Calculated density, effective hole mass and mean nearest-neighbour distance of crystals of space group R-3m

Calculations with LDA in GPAW gave the density, effective hole mass and mean nearest-neighbour distance of 9 crystals of space group R-3m, which are listed here. Unlike the other columns, the mean atomic mass follows directly from the formula.

<table>
<tr><th>crystal</th><th>density (g/cm³)</th><th>hole mass (mₑ)</th><th>mean atomic mass (u)</th><th>mean nearest-neighbour distance (Å)</th></tr>
<tr><td>SiGe</td><td>4.0</td><td>0.15</td><td>50</td><td>2.38</td></tr>
<tr><td>KScTe2</td><td>4.7</td><td>0.25</td><td>85</td><td>3.01</td></tr>
<tr><td>Ca2AsBr</td><td>3.7</td><td>0.52</td><td>59</td><td>2.90</td></tr>
<tr><td>LiBiSe2</td><td>6.8</td><td>0.60</td><td>93</td><td>2.80</td></tr>
<tr><td>LuAgO2</td><td>8.8</td><td>0.62</td><td>79</td><td>2.06</td></tr>
<tr><td>CsBiS2</td><td>5.9</td><td>0.65</td><td>102</td><td>2.96</td></tr>
<tr><td>Sr2PCl</td><td>3.6</td><td>0.65</td><td>60</td><td>2.98</td></tr>
<tr><td>RbBiS2</td><td>5.5</td><td>0.74</td><td>90</td><td>2.92</td></tr>
<tr><td>CaMgO2</td><td>3.6</td><td>0.89</td><td>24</td><td>2.19</td></tr>
</table>

CaMgO2 shows the largest effective hole mass, 0.89 mₑ, while SiGe shows the smallest effective hole mass, 0.15 mₑ. The density and the effective hole mass show no clear relation in this table.

The densities here are likely slightly high, as LDA usually underestimates volumes by a small amount.